### Point defects in crystals that contain magnesium, calculated maximum atomic spin moment and gap between filled and empty levels

The table lists maximum atomic spin moment and gap between filled and empty levels for 7 point defects in crystals that contain magnesium. All values were calculated with rev-vdW-DF2 in VASP.

| crystal | crystal structure | defect | max. spin moment of an atom (μB) | gap between filled and empty levels (eV) |
|---|---|---|---|---|
| Mg2H2O3 | P-3m1 | H vacancy, cell of 27 atoms | 0.50 | 0.0 |
| Mg3H4O5 | P-3m1 | Bi-doped, cell of 48 atoms | 0.28 | 0.0 |
| MgSnO3 | R3m | Al-doped, +2% biaxial strain in the (0001) plane, cell of 35 atoms | 0.16 | 0.0 |
| Mg3ICl5 | P31m | Cu interstitial, cell of 28 atoms | 0.26 | 0.2 |
| MgIn2Se4 | R-3m | Fe-doped, cell of 28 atoms | 3.32 | 0.0 |
| MgCl2 | CdI2 type | Mg vacancy, cell of 26 atoms | 0.22 | 0.0 |
| MgZnCl4 | P-4m2 | 3.12% Se | 0.51 | 1.0 |

Knowing the maximum atomic spin moment of a crystal here says little about its gap between filled and empty levels. Of all crystals listed, Fe-doped MgIn2Se4 has the largest maximum atomic spin moment (3.32 μB) and Al-doped MgSnO3 the smallest (0.16 μB).